The table lists the Young's modulus and volume per atom of 13 crystals that contain sulfur, calculated with MACE-MPA-0 in MACE 0.3.16.

| crystal | structure | Young's modulus (GPa) | volume per atom (Å³) |
|---|---|---|---|
| SiGe3C2S2O2 | P1 | 75.60 | 17.317 |
| Zr2TiS6 | P-3m1 | 129.33 | 17.823 |
| BaSnSO2 | P4/mmm | 117.31 | 18.556 |
| In2CS | R3m | 38.59 | 21.286 |
| Lu2Y2S5O | C2 | 71.54 | 22.505 |
| Lu2ZnS4 | spinel | 78.44 | 22.707 |
| Cd4Se3S | Pmmm | 71.37 | 22.982 |
| MgS | wurtzite | 51.70 | 23.194 |
| NaBiS2 | Cccm | 64.88 | 24.168 |
| BeCd3Se2S2 | P3m1 | 48.42 | 24.852 |
| Mg4TeSe2S | P3m1 | 42.42 | 27.869 |
| Ba3GeS4 | Pm-3m | 63.50 | 30.930 |
| GaInTeS | Pm | 26.88 | 30.978 |

The smallest volume per atom in the table is that of SiGe3C2S2O2 (17.317 Å³), and the largest volume per atom is that of GaInTeS (30.978 Å³). Crystals with a higher Young's modulus tend to have a smaller volume per atom. NaBiS2 and In2CS run counter to this trend. The Young's modulus is 64.88 GPa for NaBiS2 and 38.59 GPa for In2CS, whereas the volume per atom is 24.168 Å³ and 21.286 Å³, so that the volume per atom of NaBiS2 is larger despite its higher Young's modulus. The 3 crystals that contain oxygen have a mean volume per atom of 19.459 Å³, the others one of 24.679 Å³.